For 6 crystals that contain oxygen, the density, minimum direct gap and formation energy were calculated with SCAN, using VASP, and the results are collected in the following table. The mean atomic mass is included for reference. It is fixed by the formula and does not come from the calculations.

```
crystal	structure	density (g/cm³)	mean atomic mass (u)	minimum direct gap (eV)	formation energy (eV/atom)
ZrHfO4	P-4m2	8.35	55.6	4.95	-3.850
TiPbO4	Cmmm	7.27	53.2	1.17	-2.125
ScTaSn2O6	Fm-3m	7.02	55.9	2.20	-2.433
CrIn6O12	R-3	6.84	49.1	1.12	-1.742
KLaSn2O6	P4/mmm	6.37	51.1	2.79	-2.443
MgO	rock salt	3.65	20.2	5.75	-3.081
```

Crystals with a larger minimum direct gap are generally found to have a lower formation energy, although the trend is not followed in every case. An exception to this is found in MgO and ZrHfO4. The minimum direct gap of MgO is larger (5.75 eV against 4.95 eV), yet its formation energy is higher, at −3.081 eV/atom compared with −3.850 eV/atom. At one end of the range lies MgO, whose minimum direct gap of 5.75 eV is the largest in the table. At the other end lies CrIn6O12, with 1.12 eV.